Calculations with LDA in CP2K gave the net spin moment per atom and band gap for 6 crystals of space group R-3c, which are tabulated below. Prior to these calculations, the structures were relaxed with r2SCAN. The mean atomic mass in the table was obtained directly from the formula and not from the calculations.

| crystal | mean atomic mass (u) | net moment per atom (μB) | band gap (eV) |
|---|---|---|---|
| MnCO3 | 22.99 | 1.000 | 1.9 |
| LaFeO3 | 48.55 | 0.788 | 0.0 |
| NiF3 | 28.92 | 0.251 | 0.0 |
| LaCrS3 | 57.42 | 0.000 | 0.4 |
| LaCrSe3 | 85.56 | 0.000 | 0.0 |
| LaCrO3 | 47.78 | 0.000 | 1.3 |

Crystals with a larger net spin moment per atom mostly showed a lower mean atomic mass. One deviation concerned LaFeO3 and NiF3. Although LaFeO3 had the larger net spin moment per atom, with 0.788 μB against 0.251 μB, its mean atomic mass (48.55 u) was higher than that of NiF3 (28.92 u).